# Computed values of distance to the site's neighbours and substitution energy for vanadium-doped crystals

My calculations with LDA in Quantum ESPRESSO 7.5 gave the distance to the site's neighbours and substitution energy of the 7 vanadium-doped crystals shown in the table.

```
crystal,crystal structure,defect,mean distance to neighbours (Å),substitution energy (eV)
Cr2F5,C2/c,"V-doped, cell of 28 atoms",1.909,-1.041
Mo,bcc,"V-doped, cell of 32 atoms",2.673,-0.487
TiAl3Mo3,R3,"V-doped, cell of 35 atoms",2.690,0.099
HfTi3Si8,C222,"V-doped, cell of 24 atoms",2.634,0.421
TiNbPb2O6,P4/mmm,"V-doped, cell of 40 atoms",1.965,1.853
HfN,rock salt,"V-doped, cell of 32 atoms",2.209,1.874
TiO2,Cmmm,"V-doped, +3% biaxial strain in the (110) plane, cell of 24 atoms",1.931,2.554
```

I found the highest substitution energy for V-doped TiO2, at 2.554 eV, while the lowest belongs to V-doped Cr2F5, at -1.041 eV. I could not find any clear relation between the substitution energy and the distance to the site's neighbours in this table.

For the defects, which are neutral, the energies are calculated with the pure elements as the source and sink of atoms.